**Distance to the site's neighbours and change in volume per atom of point defects in crystals that contain silicon**

Each row gives one of 14 point defects in crystals that contain silicon. The columns hold the distance to the site's neighbours and change in volume per atom, as calculated with PBEsol in the unnamed code.

| crystal | crystal structure | defect | mean distance to neighbours (Å) | change in volume (%) |
|---|---|---|---|---|
| Si3C | R3m | 6.25% B | 2.01 | 0.8 |
| SiGe3 | Pmn2_1 | B-doped, cell of 32 atoms | 2.11 | -2.7 |
| Si5Ge5C2 | Pm | Ga-doped, cell of 48 atoms | 2.33 | -0.1 |
| SiGe13 | R3m | 2.56% Ga | 2.43 | -0.1 |
| CoSi2 | fluorite | 6.25% Cd | 2.44 | 3.1 |
| HfNi2Si2 | I4/mmm | Sn-doped, cell of 25 atoms | 2.45 | 3.3 |
| BaSi2 | Pnma | Rh-doped, cell of 24 atoms | 2.46 | -0.5 |
| Si3Ge3Sn2 | P3m1 | 16.7% As | 2.47 | 1.5 |
| Si2Ge3Sn | I-4m2 | 10% Ga, +1% biaxial strain in the (001) plane | 2.47 | 0.2 |
| Co3PtSi4 | R3 | 25% Ni | 2.59 | -0.3 |
| W3MoSi8 | P2/m | Nb-doped, cell of 24 atoms | 2.62 | 0.9 |
| Ta4SiC3 | P6_3/mmc | 25% As | 2.65 | 0.3 |
| WSiGe | Cm | As-doped, cell of 36 atoms | 2.69 | 0.6 |
| Pt2Si | P-62m | 5.56% Ni | 2.71 | -0.9 |

These data show no clear trend of distance to the site's neighbours with change in volume per atom.